# Work function and density of states near the Fermi level of films with (001) faces: calculated values

Listed below are 15 films with (001) faces with their work function and density of states near the Fermi level, calculated in VASP at the RPBE level. All calculations start from structures relaxed earlier with PBE.

```
crystal,crystal structure,film,work function (eV),DOS within 0.2 eV of the Fermi level (states/eV per atom)
W(001),bcc,14.3 Å,3.991,0.815
VO2(001),P4_2/mnm,5.7 Å,4.752,0.493
PdSe2(001),Pa-3,12.5 Å,4.806,0.452
TiSi2(001),Fddd,10.7 Å,3.560,0.584
RhSi(001),P2_1/c,5.1 Å,4.447,0.452
ScSb(001),rock salt,11.8 Å,4.218,0.154
Mn3AsP2(001),–,"9 Å, As at the surface",4.688,0.691
VW2Si6(001),Fmmm,6.8 Å,4.341,0.741
ZrC(001),rock salt,9.4 Å,3.741,0.153
Ag3Ir2(001),–,"10 Å, Ir at the surface",5.438,1.038
Ag3Au2(001),–,"10 Å, Au at the surface",4.771,0.277
Ag(001),–,"10 Å, Ag at the surface",3.992,0.260
LaNiBN(001),P4/nmm,22.4 Å,2.010,0.523
CoCu2(001),I4/mmm,16.9 Å,4.370,0.853
TiSiGe(001),C2/c,4.4 Å,3.702,0.701
```

Of all entries, Ag3Ir2(001) has the highest density of states near the Fermi level (1.038 states/eV per atom) and ZrC(001) the lowest density of states near the Fermi level (0.153 states/eV per atom). Within this table, knowing the density of states near the Fermi level of a crystal does not indicate its work function.